**Crystals that contain nitrogen: density and band gap**

Here we look at 9 crystals that contain nitrogen. For each one, the table gives the density and band gap, calculated with PBE0 using VASP.

```
crystal	density (g/cm³)	band gap (eV)
Si3N4 (P6_3/m)	3.22	6.564
AlSiCN (P3m1)	3.26	5.154
Al2InSi3C3N3 (P31m)	4.17	4.848
ScN (zinc blende)	3.38	4.356
AlIn2Si3C3N3 (P31m)	4.94	4.142
InSiCN (P3m1)	5.61	3.417
ScInN2 (P-4m2)	5.22	3.015
InN (wurtzite)	6.92	1.372
InN (zinc blende)	6.92	1.142
```

In this table, a larger band gap mostly comes with a lower density. We should read this as a tendency, since not every pair of crystals follows it. One exception is given by Al2InSi3C3N3 and ScN, with values of band gap of 4.848 eV and 4.356 eV and values of density of 4.17 g/cm³ and 3.38 g/cm³. Here the crystal with the larger band gap, Al2InSi3C3N3, has the higher density. Taking the mean density over the 6 crystals that contain indium gives 5.63 g/cm³. For the remaining crystals, the mean is 3.29 g/cm³.